Formation energy and mean nearest-neighbour distance of crystals that contain antimony

The table below lists formation energy and mean nearest-neighbour distance for 18 crystals that contain antimony, all calculated with PET-OMat-S in UPET 0.3.1.

| crystal | structure | formation energy (eV/atom) | mean nearest-neighbour distance (Å) |
|---|---|---|---|
| GdYSb2 | R-3m | -1.167 | 3.116 |
| BiSb | P2_1/m | 0.005 | 2.997 |
| Ge2BiSb3Te8 | Cm | 0.005 | 2.919 |
| ScGaSb2 | C222_1 | -0.432 | 2.849 |
| HgSbS2 | R-3m | -0.077 | 2.835 |
| Na2Al2SiSb | P4mm | -0.137 | 2.825 |
| Ga2TlSb3 | I-4m2 | -0.033 | 2.746 |
| ScAlSb2 | R3m | -0.247 | 2.739 |
| In3SbAsP | Cmc2_1 | 0.004 | 2.728 |
| Al4GaInSb6 | P3m1 | -0.130 | 2.706 |
| AlIn4Sb2As3 | C2 | -0.204 | 2.631 |
| VGe2Sb | R3m | 0.192 | 2.613 |
| Ga2InSb2As | Imm2 | -0.178 | 2.595 |
| Ni3Sn2Sb2 | C2/m | -0.197 | 2.583 |
| AlGaSbAs | P3m1 | -0.244 | 2.557 |
| Al2SbAs | C222 | -0.296 | 2.545 |
| B5Sb2P3 | R3m | 0.060 | 2.015 |
| B3SbAsN | P3m1 | 0.497 | 1.882 |

B3SbAsN shows the highest formation energy in the table (0.497 eV/atom), while GdYSb2 shows the lowest (-1.167 eV/atom). The formation energy gives little guide to the mean nearest-neighbour distance here.